Density of states near the Fermi level, volume per atom and Fermi velocity of crystals of four elements

The table lists the calculated density of states near the Fermi level, volume per atom and Fermi velocity of 8 crystals of four elements, obtained with vdW-DF-cx in SIESTA. Unlike the other quantities, the mean atomic mass is taken from the formula rather than calculated.

| crystal | structure | DOS within 0.2 eV of the Fermi level (states/eV per atom) | volume per atom (Å³) | mean atomic mass (u) | mean Fermi velocity (×10⁵ m/s) |
|---|---|---|---|---|---|
| InCuAgRh | Pmmm | 0.234 | 15.5 | 97 | 6.86 |
| InCuAgPt | Pmmm | 0.374 | 16.0 | 120 | 7.95 |
| AlCuBrN | R3m | 0.393 | 16.6 | 46 | 3.22 |
| InNiCuAg | Pmmm | 0.411 | 14.7 | 86 | 6.59 |
| NbSiSnC | Pmm2 | 0.620 | 17.0 | 63 | 3.36 |
| InCuAgRu | Pmmm | 0.771 | 15.5 | 97 | 3.25 |
| FeCoNiPd | Pmmm | 0.775 | 11.9 | 70 | 3.47 |
| ZrVSiGe | Pmm2 | 0.852 | 16.2 | 61 | 3.10 |

Among these crystals the density of states near the Fermi level is highest for ZrVSiGe (0.852 states/eV per atom) and lowest for InCuAgRh (0.234 states/eV per atom). In most cases the density of states near the Fermi level is lower where the Fermi velocity is higher. FeCoNiPd departs from this: its Fermi velocity is higher than that of AlCuBrN (3.47 ×10⁵ m/s against 3.22 ×10⁵ m/s), yet its density of states near the Fermi level is higher (0.775 states/eV per atom against 0.393 states/eV per atom). The density of states near the Fermi level averages 0.437 states/eV per atom among the 5 crystals that contain copper and 0.749 states/eV per atom among the rest. The Fermi velocity of AlCuBrN (3.22 ×10⁵ m/s) is close to that of InCuAgRu (3.25 ×10⁵ m/s), while the density of states near the Fermi level is 0.393 states/eV per atom and 0.771 states/eV per atom respectively.